**Electron affinity, surface energy, ionisation energy and band gap for a set of films that contain antimony**

The following values of electron affinity, surface energy, ionisation energy and band gap were calculated for 14 films that contain antimony with PBEsol, using VASP 6.6.1.

```
crystal           crystal structure    film  electron affinity (eV)  surface energy (J/m²)  ionisation energy (eV)  band gap (eV)
Li2NbSbO6(11-20)                R-3   5.1 Å                   4.111                  1.001                     6.7            2.5
Al2SbAs(11-20)                  R3m   4.2 Å                   3.784                  0.554                     5.4            1.6
Al2In3SbAs4(010)                 Cm   4.3 Å                   3.703                  0.501                     5.2            1.5
InSb(001)                      Pa-3   4.0 Å                   3.788                  0.310                     5.1            1.3
In2SbAs(11-20)                  R3m   4.4 Å                   3.707                  0.386                     5.0            1.3
Al2SbP(11-20)                  P3m1  10.2 Å                   4.071                  0.539                     5.0            0.9
Ga2BSb2As(100)                 Imm2   4.0 Å                   3.967                  0.452                     4.8            0.8
GaBSb2(11-20)                  P3m1   4.0 Å                   4.233                  0.467                     5.1            0.8
CaZn2SbAs(11-20)               P3m1   8.5 Å                   3.374                  0.582                     4.1            0.7
Li3Sb(110)                    Fm-3m   4.6 Å                   2.947                  0.576                     3.5            0.5
Al2GaSb3(010)                  Imm2  13.0 Å                   4.199                  0.657                     4.7            0.5
KAg2SbTe4(100)                I-42m  11.0 Å                   4.243                  0.165                     4.7            0.5
GaInSbP(11-20)                  R3m   6.4 Å                   4.665                  0.625                     4.9            0.2
AlGa2SbP2(11-20)               P3m1   6.0 Å                   4.946                  0.718                     5.1            0.2
```

Sorting by the band gap does not bring the surface energy into any recognizable order. Li2NbSbO6(11-20) shows the highest surface energy, 1.001 J/m², while KAg2SbTe4(100) shows the lowest surface energy, 0.165 J/m².